# Band gap and effective hole mass in crystals that contain nitrogen

This table gives calculated values of the band gap and effective hole mass for 14 crystals that contain nitrogen. The calculations were carried out with TASK in GPAW. The atomic positions and cell shapes were optimized in advance with another method, r2SCAN.

| crystal | structure | band gap (eV) | hole mass (mₑ) |
|---|---|---|---|
| InN | wurtzite | 0.47 | 0.22 |
| YSc2InN4 | P4mm | 1.25 | 0.43 |
| ScInN2 | P-4m2 | 2.16 | 1.20 |
| Cd2SiGeN4 | I-4 | 2.24 | 1.07 |
| Sc2BN3 | P6_3mc | 2.83 | 3.44 |
| GaN | wurtzite | 3.09 | 0.43 |
| MgGeN2 | R-3m | 3.86 | 0.63 |
| Ca2H3NO6 | P-62m | 3.88 | 4.31 |
| GaBN2 | P-4m2 | 4.19 | 0.49 |
| Sr2SiGeN4 | I-4 | 4.86 | 1.32 |
| Ca2SiGeN4 | I-4 | 5.28 | 1.28 |
| BN | zinc blende | 5.42 | 0.27 |
| Al2BN3 | P6_3mc | 5.70 | 0.76 |
| AlN | wurtzite | 5.87 | 0.72 |

Sorting the crystals by band gap reveals no consistent pattern in their effective hole mass. The crystals MgGeN2 and Ca2H3NO6 have nearly the same band gap (3.86 eV and 3.88 eV), but clearly different values of effective hole mass (0.63 mₑ and 4.31 mₑ). In the series AlN 0.72 mₑ, GaN 0.43 mₑ, InN 0.22 mₑ, only one element changes, moving down a group of the periodic table, and the effective hole mass falls at each step.